**Computed volume per atom, band gap and Poisson's ratio of crystals with the half-Heusler structure**

We calculated volume per atom, band gap and Poisson's ratio for 6 crystals with the half-Heusler structure. The method was rSCAN. The program was GPAW. The results are listed below.

| crystal | volume per atom (Å³) | band gap (eV) | Poisson's ratio |
|---|---|---|---|
| RbKTe | 48.89 | 2.3 | 0.305 |
| TiNiSn | 17.09 | 0.5 | 0.265 |
| LiZnP | 15.46 | 1.6 | 0.180 |
| TiNiGe | 14.73 | 0.8 | 0.255 |
| TiPdGe | 17.22 | 0.8 | 0.334 |
| LiZnAs | 17.18 | 1.2 | 0.194 |

A higher Poisson's ratio tends to go with a larger volume per atom. TiNiSn and LiZnAs run against this tendency. The Poisson's ratio of TiNiSn is higher, at 0.265 against 0.194. Yet its volume per atom is smaller, at 17.09 Å³ against 17.18 Å³. The 3 crystals that contain titanium have a mean Poisson's ratio of 0.285. The others have a mean of 0.226. The Poisson's ratio ranges from 0.180 for LiZnP to 0.334 for TiPdGe.